The table lists the band gap, lattice parameter a and density of 9 crystals of space group I4/mmm that contain nitrogen, calculated with PBE in GPAW. The mean atomic mass does not come from the calculations. It follows directly from the formula.

| crystal | band gap (eV) | mean atomic mass (u) | a (Å) | density (g/cm³) |
|---|---|---|---|---|
| Hf2TiN3 | 0.000 | 74.5 | 3.160 | 11.0 |
| TaNb2N3 | 0.000 | 68.1 | 3.121 | 10.5 |
| HfCr2N3 | 0.000 | 54.1 | 3.088 | 8.8 |
| Zr2TiN3 | 0.000 | 45.4 | 3.180 | 6.6 |
| Y2InN3 | 0.829 | 55.8 | 3.436 | 6.5 |
| Y2GaN3 | 0.775 | 48.3 | 3.404 | 6.0 |
| Al2InN3 | 2.005 | 35.1 | 3.074 | 5.7 |
| Sc2InN3 | 0.588 | 41.1 | 3.228 | 5.7 |
| Y2AlN3 | 0.558 | 41.1 | 3.383 | 5.2 |

The density and the band gap mostly move in opposite directions across the table. Compare Y2InN3 and Y2AlN3. The density of Y2InN3 is higher, 6.5 g/cm³ against 5.2 g/cm³, yet its band gap of 0.829 eV is larger than the 0.558 eV of Y2AlN3.

The mean band gap is 1.141 eV over the 3 crystals that contain indium and 0.222 eV over the others. Zr2TiN3 and Y2InN3 have nearly the same density, 6.6 g/cm³ and 6.5 g/cm³, but clearly different band gaps, 0.000 eV and 0.829 eV. The densities here are likely slightly low, because PBE usually gives volumes slightly larger than measured ones.